Crystals of space group P2_1/m and their calculated mean nearest-neighbour distance and density

Calculations with PET-OMAD-S in UPET supply the mean nearest-neighbour distance and density of 14 crystals of space group P2_1/m, and these values make up the table below. The column of mean atomic masses is derived from the formulas and not from the calculations.

```
crystal,mean atomic mass (u),mean nearest-neighbour distance (Å),density (g/cm³)
Pt2SiGe,122.72,2.44,13.1
Hf2TiN3,74.48,2.18,11.5
CoPt3Si4,94.56,2.36,11.2
Ag2PdSn,110.22,2.78,10.6
Pb3TeSe2,151.19,3.08,8.4
SnPbTeSe,133.12,3.04,7.4
CdBiBrO2,86.66,2.28,7.3
YInN2,57.94,2.32,7.1
ZrHfSe4,97.60,2.58,6.2
Ge3Sn,84.15,2.52,5.4
GeSn2As4,87.11,2.54,5.0
Ga2AsP,61.34,2.36,4.7
NaScTeS,56.90,2.74,4.0
BaCSNCl,46.17,1.99,3.4
```

Among these crystals, Pb3TeSe2 has the largest mean nearest-neighbour distance and BaCSNCl the smallest. A larger mean nearest-neighbour distance is generally accompanied by a higher mean atomic mass in this table. The tendency does not hold in every case. Compare NaScTeS and CoPt3Si4: the former has the larger mean nearest-neighbour distance (2.74 Å against 2.36 Å), but its mean atomic mass is lower (56.90 u against 94.56 u).